Scope: 6 crystals that contain tellurium. Quantities: density and volume per atom. All were calculated with r2SCAN+rVV10 in the unnamed plane-wave code.

```
crystal,density (g/cm³),volume per atom (Å³)
ZnPbTe2 (P3m1),6.1,35.82
TiSnTe4 (P3m1),6.1,30.47
GeTe2 (CdI2 type),6.7,27.21
W2Mo2TeSe7 (Cm),8.0,21.32
Pt2TeSe2S (P3m1),9.1,21.50
PtWTe4 (P2/m),9.4,26.27
```

The trend is negative. Crystals whose density is higher usually show a smaller volume per atom. An exception: PtWTe4 has a higher density than W2Mo2TeSe7 (9.4 g/cm³, 8.0 g/cm³), but a larger volume per atom (26.27 Å³, 21.32 Å³). Density is mean atomic mass divided by volume per atom. PtWTe4 has the larger volume per atom, but its mean atomic mass is 148.22 u, against 103.33 u for W2Mo2TeSe7. That makes PtWTe4 the denser one.